## Band gaps calculated for crystals that contain strontium

I calculated the band gaps of 11 crystals that contain strontium with RPBE, using PySCF 2.15.1, and collected the results in the following table. For the geometry, structures that had previously been relaxed with PBEsol were used. The mean atomic mass was not calculated in the runs. It was worked out from the chemical formula.

```
crystal                    mean atomic mass (u)  band gap (eV)
Sr2HfTaO6 (P4/mmm)                        63.07          0.000
SrHfO3 (cubic perovskite)                 62.82          3.877
BaSrHfTiO6 (Pmmm)                         54.73          2.391
Sr2TaGaO6 (P4/mbm)                        52.19          1.800
Sr2TaGaO6 (I4/m)                          52.19          4.251
Sr2HfTiO6 (P4/mmm)                        49.76          2.488
SrTi2PbO6 (P4/mmm)                        48.65          1.454
SrTi2PbO6 (Fm-3m)                         48.65          1.934
Sr2ZrTiO6 (P4/mbm)                        41.03          2.046
Sr2ZrTiO6 (I4/m)                          41.03          2.725
SrTiO3 (cubic perovskite)                 36.70          1.864
```

Within this set of crystals, mean atomic mass and band gap showed no clear connection. Band gaps calculated with RPBE are usually smaller than measured ones.